## Table of density of states near the Fermi level and work function for films with (10-10) faces that contain nitrogen

For 9 films with (10-10) faces that contain nitrogen, the density of states near the Fermi level and work function were calculated with PBEsol using CP2K, and the results are given below.

```
crystal	crystal structure	film	DOS within 0.2 eV of the Fermi level (states/eV per atom)	work function (eV)
NbN(10-10)	NiAs type	5.1 Å	0.788	3.5
Nb2CN(10-10)	P-3m1	10.4 Å	0.385	3.6
HfNb3N4(10-10)	–	10 Å, Hf at the surface	0.345	3.8
TaNb3N4(10-10)	–	10 Å, Ta at the surface	0.460	4.2
HfTi2N3(10-10)	P-3m1	5.3 Å	0.510	4.2
ZrN(10-10)	–	11 Å, N at the surface	0.404	4.2
Zr4CN3(10-10)	–	11 Å, C at the surface	0.368	4.9
Zr4AsN3(10-10)	–	11 Å, As at the surface	0.486	5.0
Zr4PN3(10-10)	–	11 Å, P at the surface	0.472	5.1
```

No clear relation between the work function and the density of states near the Fermi level is seen in this table. Of all entries, Zr4PN3(10-10) has the largest work function, at 5.1 eV, and NbN(10-10) the smallest, at 3.5 eV.